Calculated lattice parameter a, band gap and effective electron mass of crystals of space group R-3

These are calculated values, not measured ones: lattice parameter a, band gap and effective electron mass for 13 crystals of space group R-3, computed with r2SCAN+D3(BJ) using the unnamed code.

<table>
<tr><th>crystal</th><th>a (Å)</th><th>band gap (eV)</th><th>electron mass (mₑ)</th></tr>
<tr><td>Cu2GeCl6</td><td>6.18</td><td>0.65</td><td>0.393</td></tr>
<tr><td>Zr2HfSe6</td><td>6.54</td><td>0.66</td><td>0.507</td></tr>
<tr><td>SiSbTe3</td><td>7.20</td><td>0.74</td><td>0.141</td></tr>
<tr><td>InGeTe3</td><td>7.14</td><td>0.90</td><td>0.107</td></tr>
<tr><td>SiBiTe3</td><td>7.30</td><td>1.05</td><td>0.151</td></tr>
<tr><td>CdAsSe3</td><td>6.61</td><td>1.35</td><td>0.201</td></tr>
<tr><td>ScSiSe3</td><td>6.48</td><td>1.47</td><td>0.899</td></tr>
<tr><td>MgAsSe3</td><td>6.49</td><td>1.77</td><td>0.571</td></tr>
<tr><td>La2MgSiO6</td><td>5.38</td><td>4.43</td><td>0.832</td></tr>
<tr><td>HfZnO3</td><td>5.32</td><td>4.66</td><td>0.409</td></tr>
<tr><td>La2MgHfO6</td><td>5.72</td><td>4.86</td><td>2.464</td></tr>
<tr><td>MgHfO3</td><td>5.29</td><td>5.62</td><td>2.142</td></tr>
<tr><td>HfZnF6</td><td>5.20</td><td>6.90</td><td>0.571</td></tr>
</table>

The lattice parameter a ranges from 5.20 Å for HfZnF6 up to 7.30 Å for SiBiTe3. The band gap and the lattice parameter a tend to move in opposite directions in this table. SiBiTe3 has a larger band gap than Cu2GeCl6 (1.05 eV vs. 0.65 eV), yet the lattice parameter a of SiBiTe3 is larger: 7.30 Å vs. 6.18 Å. InGeTe3 and Zr2HfSe6 are another exception: InGeTe3 has the larger band gap (0.90 eV against 0.66 eV), yet its lattice parameter a is larger, at 7.14 Å compared with 6.54 Å for Zr2HfSe6.